Calculated surface energy, work function and net spin moment per atom of films with (100) faces

Using PBEsol as implemented in the unnamed code, the surface energy, work function and net spin moment per atom were computed for 6 films with (100) faces. The table summarizes these values.

| crystal | crystal structure | film | surface energy (J/m²) | work function (eV) | net moment per atom (μB) |
|---|---|---|---|---|---|
| FeCo2Ni2(100) | C2/m | 14.2 Å | 2.9 | 4.72 | 1.455 |
| CoRuSiGe(100) | P2_1 | 13.9 Å | 2.2 | 4.41 | 0.075 |
| YMnSi(100) | P4/nmm | 7.8 Å | 1.8 | 3.46 | 0.596 |
| CoCu4(100) | C2/m | 7.3 Å | 2.1 | 4.80 | 0.307 |
| Fe2Ni(100) | C2/m | 6.1 Å | 2.4 | 5.02 | 1.994 |
| FeCoB2(100) | Pmn2_1 | 6.0 Å | 3.4 | 5.15 | 0.293 |

The highest surface energy in the table belongs to FeCoB2(100) (3.4 J/m²), while YMnSi(100) has the lowest (1.8 J/m²). A larger work function usually goes together with a higher surface energy in this table. A case that does not fit is that of CoCu4(100) and FeCo2Ni2(100). The work function is 4.80 eV for CoCu4(100) and 4.72 eV for FeCo2Ni2(100), and the surface energy is 2.1 J/m² and 2.9 J/m², so the crystal with the larger work function here has the lower surface energy. The 3 crystals that contain iron have a mean surface energy of 2.9 J/m², compared with 2.0 J/m² for the others.